GPAW 26.7.0 was used to compute the Fermi velocity and density of states near the Fermi level of 7 crystals of two elements with PBEsol. The table collects the results. Before these calculations, the structures had been relaxed with LDA. One column needs no calculation. The mean atomic mass comes straight from the formula.

```
crystal	structure	mean atomic mass (u)	mean Fermi velocity (×10⁵ m/s)	DOS within 0.2 eV of the Fermi level (states/eV per atom)
MnFe3	C2/m	55.62	2.937	1.60
TiMo	Cmme	71.91	3.033	1.36
FeO	rock salt	35.92	3.261	0.70
WAs	I4_1md	129.38	4.190	0.62
TaC	zinc blende	96.48	6.941	0.36
PdSi	CsCl type	67.25	9.042	0.33
NbSi2	I4/mmm	49.69	6.723	0.31
```

Sort the crystals by density of states near the Fermi level, and the Fermi velocity mostly falls as you go. Not every crystal fits. TaC has a higher density of states near the Fermi level than NbSi2, 0.36 states/eV per atom against 0.31 states/eV per atom. Yet its Fermi velocity is higher, 6.941 ×10⁵ m/s against 6.723 ×10⁵ m/s. At the top for Fermi velocity stands PdSi, with 9.042 ×10⁵ m/s. At the bottom stands MnFe3, with 2.937 ×10⁵ m/s.